This table holds calculated minimum optical phonon frequency, elastic constant C11, electron–phonon coupling constant and c-axis product of resistivity and mean free path for 6 crystals of three elements. The method is PBEsol, the unnamed program.

| crystal | structure | min. optical phonon at Γ (cm⁻¹) | C11 (GPa) | electron–phonon coupling λ | c-axis product of resistivity and mean free path (×10⁻¹⁶ Ω m²) |
|---|---|---|---|---|---|
| TiTaCu | P4/nmm | 100.7 | 215 | 0.58 | 18.40 |
| Nb2RuMo | P4/mmm | 123.4 | 419 | 0.25 | 16.01 |
| TiTa2Mo3 | P4/mmm | 63.2 | 340 | 0.65 | 6.07 |
| CoMoSi4 | P4/mmm | 160.5 | 340 | 0.38 | 30.68 |
| ZrTiGe | P4/nmm | 105.1 | 140 | 0.48 | 18.04 |
| HfRu2Ge | P4/mmm | 126.5 | 349 | 0.35 | 63.56 |

As a rule, where the minimum optical phonon frequency is higher, the electron–phonon coupling constant is smaller. Compare CoMoSi4 with Nb2RuMo: minimum optical phonon frequency 160.5 cm⁻¹ against 123.4 cm⁻¹, electron–phonon coupling constant 0.38 against 0.25. The minimum optical phonon frequency of CoMoSi4 is higher, and still its electron–phonon coupling constant is larger. Of all entries, CoMoSi4 has the highest minimum optical phonon frequency (160.5 cm⁻¹) and TiTa2Mo3 the lowest (63.2 cm⁻¹).